The table lists the maximum gap near the Fermi level, change in volume per atom and distance to the site's neighbours of 12 phosphorus-doped crystals. All values were calculated with PBE+D3(BJ) in VASP.

| crystal | crystal structure | defect | max. gap near the Fermi level (eV) | change in volume (%) | mean distance to neighbours (Å) |
|---|---|---|---|---|---|
| WMoSeS3 | P3m1 | P-doped, cell of 24 atoms | 0.63 | −1.45 | 2.407 |
| Ga4Se3S | P3m1 | P-doped, cell of 32 atoms | 0.53 | −1.32 | 2.313 |
| GaSe | R3m | P-doped, cell of 28 atoms | 0.51 | −1.88 | 2.332 |
| WSeS | P6_3mc | P-doped, cell of 24 atoms | 0.51 | −0.69 | 2.412 |
| MoTeSe | R3m | P-doped, cell of 48 atoms | 0.51 | −1.12 | 2.422 |
| WMoSe2S2 | P-6m2 | P-doped, cell of 24 atoms | 0.47 | −0.90 | 2.430 |
| MoS2 | P6_3/mmc | P-doped, cell of 24 atoms | 0.45 | −1.10 | 2.410 |
| NbSeSBr2 | C2/m | P-doped, cell of 30 atoms | 0.45 | −0.09 | 2.225 |
| MoSeS | P-6m2 | P-doped, cell of 24 atoms | 0.43 | −1.18 | 2.425 |
| HfSeS | P3m1 | P-doped, cell of 27 atoms | 0.42 | −1.46 | 2.542 |
| Bi3Te2Se | P3m1 | P-doped, cell of 36 atoms | 0.31 | −0.93 | 2.770 |
| Bi3SbTe6 | R3m | P-doped, cell of 30 atoms | 0.22 | −2.17 | 2.739 |

The maximum gap near the Fermi level and the distance to the site's neighbours tend to move in opposite directions. A larger maximum gap near the Fermi level usually comes with a smaller distance to the site's neighbours. Compare P-doped WSeS and P-doped NbSeSBr2. The maximum gap near the Fermi level of P-doped WSeS is larger: 0.51 eV against 0.45 eV. But its distance to the site's neighbours is larger: 2.412 Å against 2.225 Å.

The mean distance to the site's neighbours is 2.644 Å for the 3 crystals that contain tellurium, and 2.388 Å for the rest. The distance to the site's neighbours ranges from 2.225 Å for P-doped NbSeSBr2 to 2.770 Å for P-doped Bi3Te2Se.